### Point defects in crystals that contain oxygen: change in volume per atom and distance to the site's neighbours

The table below lists change in volume per atom and distance to the site's neighbours for 11 point defects in crystals that contain oxygen. All values were calculated with PET-MAD-S 1.6 in UPET.

```
crystal    crystal structure                                        defect  change in volume (%)  mean distance to neighbours (Å)
Al2GaInO6                 R3                                      12.5% Si                 −0.64                           1.8363
Mg3Zn5O8                  Pm                                        10% Ga                 −0.05                           1.8809
BaRuO3                  R-3m                    Sb-doped, cell of 30 atoms                  2.53                           1.9947
IrO2                P4_2/mnm                    Sn-doped, cell of 24 atoms                  1.72                           2.0386
MgCu2O3                 Pmmn                                       16.7% C                 −0.03                           2.0812
Ti2CO                   R-3m                     N-doped, cell of 28 atoms                 −0.24                           2.0939
SiGeSn2O8               Immm                                        25% Bi                  3.09                           2.1349
HfGeO4                  Cmmm                    In-doped, cell of 24 atoms                  4.32                           2.1450
HfSnO4                  Cmmm  25% F, +3% biaxial strain in the (001) plane                  6.82                           2.2402
Ba2PbO4               I4/mmm                                         5% Cl                  4.61                           2.5871
BaZrO3                I4/mcm                                      16.7% Cl                 10.60                           2.5878
```

- Crystals with a larger change in volume per atom mostly have a larger distance to the site's neighbours as well. It is a tendency, not a strict rule.
- Sb-doped BaRuO3 and N-doped Ti2CO go against this. Sb-doped BaRuO3 has the larger change in volume per atom, 2.53 % against −0.24 %. Yet its distance to the site's neighbours is smaller, 1.9947 Å against 2.0939 Å.
- The mean change in volume per atom is 5.91 % for the 3 crystals that contain barium. It is 1.87 % for all others.
- The change in volume per atom ranges from −0.64 % for Al2GaInO6 with 12.5% Si to 10.60 % for BaZrO3 with 16.7% Cl.